The data set covers 9 crystals of the WC type. For each of them it gives the lattice parameter c, bulk modulus and elastic constant C44, calculated with SevenNet-l3i5 using SevenNet.

```
crystal  c (Å)  bulk modulus (GPa)  C44 (GPa)
LiPd     4.178                  77      18.46
AgMo     4.958                 173      32.98
CoAg     4.582                 136      33.92
CuRh     4.249                 198      46.48
CoCu     4.215                 199      53.61
CoPt     4.308                 230      59.29
CoRh     4.128                 184      67.85
TiN      2.743                 262      81.98
MoN      2.854                 355      82.04
```

At the top end of the elastic constant C44 range stands MoN with 82.04 GPa. The bottom end is LiPd with 18.46 GPa. As a tendency, elastic constant C44 and bulk modulus rise together. Entries with a higher elastic constant C44 generally show a higher bulk modulus. Against this tendency, CoRh has a higher elastic constant C44 than CoCu (67.85 GPa against 53.61 GPa) but a lower bulk modulus (184 GPa against 199 GPa).